Calculated change in volume per atom and distance to the site's neighbours of point defects in crystals that contain germanium

Calculations with LDA, run in GPAW, provide the change in volume per atom and distance to the site's neighbours of the 9 point defects in crystals that contain germanium below.

```
crystal	crystal structure	defect	change in volume (%)	mean distance to neighbours (Å)
GeC7	P-43m	Si-doped, cell of 64 atoms	-0.534	1.751
Ge3Sn	Pmn2_1	4.17% B	-3.365	2.119
Si7Ge6C	Cm	7.14% Ga	0.494	2.389
Si4Ge5Sn	Cm	Ga-doped, cell of 30 atoms	0.384	2.415
Si5Ge	P2/m	As-doped, cell of 24 atoms	-0.337	2.434
SrLi2GeS4	I-42m	6.25% Cl, +0.8% biaxial strain in the (001) plane	0.451	2.509
Si5Ge3	Cm	Mg-doped, cell of 32 atoms	1.420	2.545
BeGeAs2	R3m	Te-doped, cell of 28 atoms	2.283	2.610
Ge7Sn	P3m1	Sb-doped, cell of 32 atoms	1.932	2.644
```

A larger distance to the site's neighbours generally goes along with a larger change in volume per atom in this table, although the trend is not strict. One exception involves As-doped Si5Ge and Si7Ge6C with 7.14% Ga. The distance to the site's neighbours of As-doped Si5Ge (2.434 Å) exceeds that of Si7Ge6C with 7.14% Ga (2.389 Å), while its change in volume per atom (-0.337 %) is smaller than that of Si7Ge6C with 7.14% Ga (0.494 %). At 2.283 %, the change in volume per atom of Te-doped BeGeAs2 is the largest in the table. The smallest change in volume per atom belongs to Ge3Sn with 4.17% B, with -3.365 %.